### Formation energy and lattice parameter a of selected crystals of space group R3m that contain phosphorus

The formation energy and lattice parameter a of 19 crystals of space group R3m that contain phosphorus were determined by PET-MAD-S 1.6+D3(BJ) calculations in UPET 0.3.1 and are presented below. The mean atomic mass listed in the table is derived from the composition rather than from the calculations.

```
crystal     formation energy (eV/atom)  a (Å)  mean atomic mass (u)
In2SbP                          −0.227  4.360                 95.59
In5Sb2P3                        −0.247  4.312                 91.05
SnPbSbP                          0.049  4.244                119.66
In2AsP                          −0.360  4.223                 83.88
In5As2P3                        −0.358  4.207                 81.69
In5AsP4                         −0.360  4.180                 77.29
AlIn4P5                         −0.414  4.092                 64.11
Al2SbP                          −0.375  4.086                 51.67
Ga3In2As4P                      −0.396  4.083                 76.95
AlGa3In3P7                      −0.443  3.975                 56.96
Zn2PBr                          −0.551  3.967                 60.41
Al8As5P3                        −0.635  3.942                 42.71
AgBiPCl                         −0.308  3.926                 95.82
AlGa3TlP5                       −0.388  3.913                 59.54
Al3GaAsP3                       −0.632  3.883                 39.81
Al7GaP8                         −0.694  3.850                 31.65
AlGa4P5                         −0.560  3.838                 46.07
ZnAlPS                          −0.902  3.829                 38.85
ScInPN                          −0.859  3.737                 51.19
```

Crystals with a higher formation energy tend to have a higher mean atomic mass. A counterexample is given by Al2SbP and AlIn4P5. With a formation energy of −0.375 eV/atom, Al2SbP exceeds AlIn4P5 (−0.414 eV/atom) in this respect, but its mean atomic mass, 51.67 u, is lower than the 64.11 u found for AlIn4P5. Another deviation is found for Al3GaAsP3 relative to ScInPN. Despite a higher formation energy (−0.632 eV/atom versus −0.859 eV/atom), Al3GaAsP3 has a mean atomic mass of 39.81 u, which is lower than the 51.19 u obtained for ScInPN. The mean formation energy is −0.200 eV/atom for the 4 crystals that contain antimony and −0.524 eV/atom for all others. Of all entries, SnPbSbP shows the highest formation energy, 0.049 eV/atom, whereas the formation energy of ZnAlPS, −0.902 eV/atom, is the lowest.